Sheets that contain oxygen compared by energy above the bulk, ionisation energy and effective hole mass

The table lists 7 sheets that contain oxygen with their energy above the bulk, ionisation energy and effective hole mass. We calculate all values with r2SCAN+rVV10 in the unnamed plane-wave code.

| crystal | form | energy above the bulk (J/m²) | ionisation energy (eV) | hole mass (mₑ) |
|---|---|---|---|---|
| TiGeO3 | single layer | 0.254 | 6.09 | 1.3 |
| CrClO | 3 layers | 0.250 | 6.39 | 0.9 |
| CoMoTeO6 | single layer | 0.549 | 6.49 | 5.9 |
| MoO3 | 2 layers | 0.418 | 8.86 | 1.2 |
| MgMn2O8 | single layer | 0.343 | 8.72 | 2.0 |
| WMoO6 | 2 layers | 0.453 | 9.17 | 1.2 |
| V2O5 | single layer | 0.475 | 9.17 | 3.4 |

The energy above the bulk of CoMoTeO6 is 0.549 J/m². This is the highest value here. The lowest value belongs to CrClO, at 0.250 J/m². The table shows a trend. The energy above the bulk is usually higher in crystals whose effective hole mass is larger.

An exception is MgMn2O8 against WMoO6: MgMn2O8 has the larger effective hole mass of the two (2.0 mₑ against 1.2 mₑ), yet its energy above the bulk of 0.343 J/m² is lower than that of WMoO6 (0.453 J/m²). The mean energy above the bulk is 0.473 J/m² for the 3 crystals that contain molybdenum and 0.331 J/m² for all others.